A table of change in volume per atom and distance to the site's neighbours for point defects in crystals that contain sulfur

For 12 point defects in crystals that contain sulfur, the change in volume per atom and distance to the site's neighbours were calculated with PBE in Quantum ESPRESSO, and the table gathers the results.

```
crystal     crystal structure                                         defect  change in volume (%)  mean distance to neighbours (Å)
Cd6SeS5                  P3m1                     Bi-doped, cell of 36 atoms                  2.28                           2.8192
NaLi2AgS2               P-4m2                     Cd-doped, cell of 24 atoms                  3.76                           2.7871
Zn2Cd2HgS5                R3m                                         20% Bi                  9.27                           2.7785
ZnCdSeS                  P3m1                     In-doped, cell of 36 atoms                  2.28                           2.7363
PdPtS2                   Pmm2                     Bi-doped, cell of 24 atoms                  4.43                           2.7234
Mg3ZnS4                 Pm-3m                                       16.7% In                  3.69                           2.6769
ScS                      R-3m  25% Ti, +3% biaxial strain in the (111) plane                 −1.73                           2.6373
MgCd5Te3S3                 Pm                                         10% Al                  0.20                           2.5962
Zn6Te2SeS3               P3m1                     Sb-doped, cell of 36 atoms                  1.68                           2.5741
Al2CS                     R3m                      P-doped, cell of 28 atoms                  0.20                           2.3360
KZrCuS3                  Cmcm                     Zn-doped, cell of 36 atoms                  0.51                           2.3198
Zn8SeS7                    Pm                                       6.25% Al                  1.42                           2.3170
```

At the top stands Zn2Cd2HgS5 with 20% Bi, whose change in volume per atom of 9.27 % is the largest in the table. At the other end lies ScS with 25% Ti, at −1.73 %. Where the distance to the site's neighbours is larger, the change in volume per atom is usually larger too. ScS with 25% Ti and Zn8SeS7 with 6.25% Al do not fit the pattern. The distance to the site's neighbours of ScS with 25% Ti, 2.6373 Å, is larger than that of Zn8SeS7 with 6.25% Al, 2.3170 Å, but its change in volume per atom is smaller: −1.73 % versus 1.42 %. Bi-doped Cd6SeS5 and Bi-doped PdPtS2 break the pattern as well. At 2.8192 Å, Bi-doped Cd6SeS5 has the larger distance to the site's neighbours of the two, compared with 2.7234 Å for Bi-doped PdPtS2, and its change in volume per atom is nevertheless smaller, at 2.28 % against 4.43 %.